Calculated lattice parameter a and density for crystals of space group P6/mmm that contain copper

Calculations with r2SCAN in GPAW gave the lattice parameter a and density of 6 crystals of space group P6/mmm that contain copper, which are collected in the table. The mean atomic mass requires no calculation of the kind described here. It is fixed by the formula.

<table>
<tr><th>crystal</th><th>mean atomic mass (u)</th><th>a (Å)</th><th>density (g/cm³)</th></tr>
<tr><td>LaCu3Pt2</td><td>120</td><td>5.25</td><td>11.8</td></tr>
<tr><td>CdCu5</td><td>72</td><td>4.83</td><td>8.6</td></tr>
<tr><td>CaCu5</td><td>60</td><td>5.08</td><td>6.6</td></tr>
<tr><td>MgCu2</td><td>50</td><td>4.20</td><td>5.9</td></tr>
<tr><td>NaCu2</td><td>50</td><td>4.50</td><td>5.5</td></tr>
<tr><td>LiCu2</td><td>45</td><td>4.20</td><td>5.9</td></tr>
</table>

In general, the mean atomic mass is higher where the lattice parameter a is larger. CaCu5 and CdCu5 do not follow the tendency. The lattice parameter a is 5.08 Å for CaCu5 and 4.83 Å for CdCu5, so larger for CaCu5, while the mean atomic mass of CaCu5 (60 u) is lower than that of CdCu5 (72 u).